Listed below are 13 crystals of space group Fm-3m that contain oxygen together with their density, lattice parameter a and minimum direct gap. These values were obtained from calculations with PBE performed in SIESTA.

| crystal | density (g/cm³) | a (Å) | minimum direct gap (eV) |
|---|---|---|---|
| Ba2TiPbO6 | 7.026 | 8.39 | 0.98 |
| Mg2ZrSnO6 | 4.323 | 8.17 | 0.81 |
| Ba2ZrSnO6 | 6.437 | 8.43 | 3.42 |
| Sr2ZrSnO6 | 5.567 | 8.31 | 3.71 |
| Ba2LuNbO6 | 7.021 | 8.45 | 2.91 |
| Ba2YNbO6 | 5.935 | 8.52 | 2.89 |
| Ba2LuTaO6 | 7.982 | 8.46 | 3.38 |
| Ca2ZrSnO6 | 4.603 | 8.23 | 3.47 |
| Ba2TaAlO6 | 7.388 | 8.04 | 3.54 |
| CaTi2SnO6 | 4.848 | 7.83 | 1.59 |
| TaAlGe2O6 | 6.438 | 7.74 | 1.97 |
| Ba2LaNbO6 | 5.970 | 8.75 | 2.99 |
| La2ScBiO6 | 6.644 | 8.56 | 0.46 |

Among these crystals, La2ScBiO6 had the smallest minimum direct gap (0.46 eV) and Sr2ZrSnO6 the largest (3.71 eV). The values in the table gave no indication that the minimum direct gap depended on the density in a systematic way.